### Worked example: volume per atom, Fermi velocity and density of states near the Fermi level of crystals of space group P2/m

Consider the following 9 crystals of space group P2/m. Their volume per atom, Fermi velocity and density of states near the Fermi level were calculated using the unnamed code at the r2SCAN level, and the results are given in the table.

| crystal | volume per atom (Å³) | mean Fermi velocity (×10⁵ m/s) | DOS within 0.2 eV of the Fermi level (states/eV per atom) |
|---|---|---|---|
| Ti2SiGe | 15.179 | 3.717 | 0.498 |
| AgW3 | 16.146 | 3.862 | 0.620 |
| ScVMo2 | 16.093 | 4.000 | 0.921 |
| TiNbMo2 | 16.266 | 4.033 | 1.094 |
| TiTaMo2 | 16.288 | 4.141 | 1.075 |
| ScNbMo2 | 17.310 | 4.206 | 0.911 |
| Nb3Ag | 17.770 | 4.226 | 0.751 |
| HfNbMo2 | 17.419 | 4.538 | 0.989 |
| TaNbMo2 | 16.672 | 6.132 | 0.654 |

Crystals with a higher Fermi velocity tend, on the whole, to have a larger volume per atom as well. This does not hold for every pair. Although the Fermi velocity of TaNbMo2 (6.132 ×10⁵ m/s) is higher than that of Nb3Ag (4.226 ×10⁵ m/s), the volume per atom of TaNbMo2 is smaller: 16.672 Å³ against 17.770 Å³.